Change in volume per atom and distance to the site's neighbours across phosphorus-doped crystals

The table lists change in volume per atom and distance to the site's neighbours for 15 phosphorus-doped crystals, calculated with PBE in the unnamed code.

| crystal | crystal structure | defect | change in volume (%) | mean distance to neighbours (Å) |
|---|---|---|---|---|
| SiSn3C4 | P-43m | P-doped, cell of 32 atoms | -2.99 | 1.868 |
| MoSi3C4 | Cm | P-doped, cell of 32 atoms | -0.45 | 1.868 |
| Si5C | C2/m | P-doped, cell of 36 atoms | 3.01 | 1.941 |
| SiO2 | rutile | P-doped, +1% biaxial strain in the (001) plane, cell of 24 atoms | 4.06 | 2.049 |
| GaInN2 | Cm | P-doped, cell of 36 atoms | 3.35 | 2.342 |
| TaNbC | C2/m | P-doped, +1.5% biaxial strain in the (11-20) plane, cell of 24 atoms | 1.65 | 2.345 |
| ZrTi2C3 | P-3m1 | P-doped, cell of 24 atoms | 3.82 | 2.396 |
| Si5Ge6Sn | P31m | P-doped, cell of 36 atoms | -0.37 | 2.458 |
| HfC | P6_3mc | P-doped, cell of 32 atoms | 2.57 | 2.468 |
| Hf5C2N3 | R-3m | P-doped, cell of 30 atoms | 3.32 | 2.479 |
| SiGe2Pb | R3m | P-doped, cell of 28 atoms | 0.04 | 2.560 |
| Zr2Sn2SeS7 | Cm | P-doped, cell of 24 atoms | 1.81 | 2.669 |
| BiSbTe2Se | P-1 | P-doped, cell of 30 atoms | -3.55 | 2.698 |
| Y2O3 | C2/m | P-doped, cell of 30 atoms | 3.23 | 2.732 |
| YInO3 | R32 | P-doped, cell of 30 atoms | 6.14 | 2.792 |

At the top of the change in volume per atom range is P-doped YInO3 with 6.14 %. At the bottom is P-doped BiSbTe2Se with -3.55 %. No clear link between change in volume per atom and distance to the site's neighbours appears in these data. For the 3 crystals that contain oxygen, the mean change in volume per atom comes to 4.48 %. The other crystals give 1.02 %.